For 11 crystals of space group C2, the table gives the effective hole mass, effective electron mass and band gap. These are calculated values, obtained with PBE in VASP 6.6.1.

| crystal | hole mass (mₑ) | electron mass (mₑ) | band gap (eV) |
|---|---|---|---|
| Mg2C2S3O3 | 3.7 | 2.009 | 2.479 |
| Si2TeS3 | 1.9 | 0.534 | 2.175 |
| RbTlBi2O4 | 1.6 | 0.603 | 1.965 |
| YScAl2In2N6 | 0.5 | 0.186 | 1.530 |
| SiGe7Sn2C10 | 0.4 | 0.350 | 1.422 |
| ZnAl2P2I2 | 0.7 | 0.457 | 1.111 |
| Ga4N3F3 | 1.2 | 0.178 | 1.068 |
| Al2B3P5 | 0.3 | 0.354 | 1.031 |
| Al2Cu2Se3S | 0.4 | 0.136 | 1.029 |
| Al6SbAs2P3 | 0.3 | 0.287 | 1.008 |
| Si2GeSn3N8 | 1.6 | 0.195 | 0.882 |

- Of all the crystals in the table, Mg2C2S3O3 has the largest band gap, 2.479 eV, and Si2GeSn3N8 the smallest, 0.882 eV.
- If we compare two crystals, the one with the larger band gap will in most cases also have the larger effective electron mass.
- YScAl2In2N6 and Al2B3P5 go against the tendency. Although the band gap of YScAl2In2N6 is larger (1.530 eV versus 1.031 eV), its effective electron mass is smaller than that of Al2B3P5 (0.186 mₑ versus 0.354 mₑ).
- Of the crystals in the table, 3 contain sulfur. Their mean band gap is 1.894 eV, while that of the others is 1.252 eV.